## Elastic constant C13 and mean nearest-neighbour distance of crystals of space group R-3c that contain oxygen

The table holds calculated elastic constant C13 and mean nearest-neighbour distance for 11 crystals of space group R-3c that contain oxygen. The method was PET-MAD-S 1.6, and the program was UPET.

| crystal | C13 (GPa) | mean nearest-neighbour distance (Å) |
|---|---|---|
| SO3 | 95 | 1.6696 |
| MgSiO3 | 45 | 1.6826 |
| MgGeO3 | 47 | 1.7858 |
| SeO3 | 91 | 1.8068 |
| Al2O3 | 106 | 1.8572 |
| WO3 | 36 | 1.8979 |
| Ga2O3 | 125 | 1.9265 |
| TeO3 | 90 | 1.9317 |
| Sr3Mo2O9 | 30 | 2.0423 |
| Sr3Te2O9 | 34 | 2.0889 |
| In2O3 | 113 | 2.1291 |

The mean nearest-neighbour distance ranges from 1.6696 Å for SO3 to 2.1291 Å for In2O3. Is the elastic constant C13 related to the mean nearest-neighbour distance here? The table shows no clear link. The series SO3 1.6696 Å, SeO3 1.8068 Å, TeO3 1.9317 Å changes one element down a group. The mean nearest-neighbour distance increases at each step. The mean nearest-neighbour distance of SO3 is 1.6696 Å, close to the 1.6826 Å of MgSiO3. The elastic constant C13, however, is 95 GPa for SO3 and 45 GPa for MgSiO3.